### Crystals of space group P3m1, mean nearest-neighbour distance and density

This table lists the mean nearest-neighbour distance and density of 12 crystals of space group P3m1, which I calculated with SevenNet-0 in SevenNet. Note on the mean atomic mass: it is derived from the formula, not from the calculations.

| crystal | mean nearest-neighbour distance (Å) | mean atomic mass (u) | density (g/cm³) |
|---|---|---|---|
| B2PN | 1.69 | 17 | 3.2 |
| MgZn3O4 | 2.00 | 36 | 4.8 |
| Ga2BAs3 | 2.28 | 63 | 5.2 |
| CoIrRu | 2.61 | 117 | 14.6 |
| Ge2SnC3 | 2.03 | 50 | 6.1 |
| Si3Sn | 2.42 | 51 | 3.6 |
| Al3NiCu | 2.44 | 41 | 4.7 |
| Hg2AsF | 2.48 | 124 | 8.6 |
| LuScO3 | 2.16 | 54 | 7.4 |
| MgSnO2 | 2.07 | 44 | 4.6 |
| Ti2Cr2SiC3 | 2.11 | 33 | 5.2 |
| Si2SnC3 | 1.95 | 35 | 4.7 |

Most crystals with a higher mean atomic mass also come out with a higher density. Against this tendency, the density of Si3Sn (3.6 g/cm³) is lower than that of Ti2Cr2SiC3 (5.2 g/cm³), although Si3Sn has a higher mean atomic mass (51 u against 33 u). Si3Sn is the less dense of the two even though its atoms are heavier. The reason is that they take up more room, 23.6 Å³ per atom against 10.6 Å³ for Ti2Cr2SiC3, and density is the mean atomic mass divided by the volume per atom. I find the highest density for CoIrRu (14.6 g/cm³) and the lowest density for B2PN (3.2 g/cm³).